## Elastic constant C33, mean nearest-neighbour distance and elastic constant C44 for a set of crystals that contain gold

Below are the elastic constant C33, mean nearest-neighbour distance and elastic constant C44 for 9 crystals that contain gold, calculated with PET-OMAD-S as implemented in UPET.

```
crystal     structure  C33 (GPa)  mean nearest-neighbour distance (Å)  C44 (GPa)
MgZnAu6        P4/mmm     168.26                                 2.84         31
TiAu           P4/nmm     219.91                                 2.70        101
YAuO2        P6_3/mmc     285.52                                 2.07         38
Al2CuAu         P-3m1     200.26                                 2.51         53
Ca4Au2PbBi       R-3m      48.63                                 3.12         20
InAg2Au          P3m1     152.09                                 2.87         35
SrAuSb       P6_3/mmc      60.27                                 2.95         25
InAu2Bi3       P4/mmm      74.08                                 3.14         16
Cs2InAuI6      P4/mmm      42.71                                 3.13          9
```

Of all the entries, InAu2Bi3 shows the largest mean nearest-neighbour distance (3.14 Å) and YAuO2 the smallest (2.07 Å). As a rough rule in this table, the mean nearest-neighbour distance is smaller for crystals whose elastic constant C44 is higher, although not every pair follows it. One pair that goes against the trend is TiAu and YAuO2. The elastic constant C44 is 101 GPa for TiAu and 38 GPa for YAuO2, while the mean nearest-neighbour distance is 2.70 Å and 2.07 Å, so the mean nearest-neighbour distance of TiAu is larger despite its higher elastic constant C44.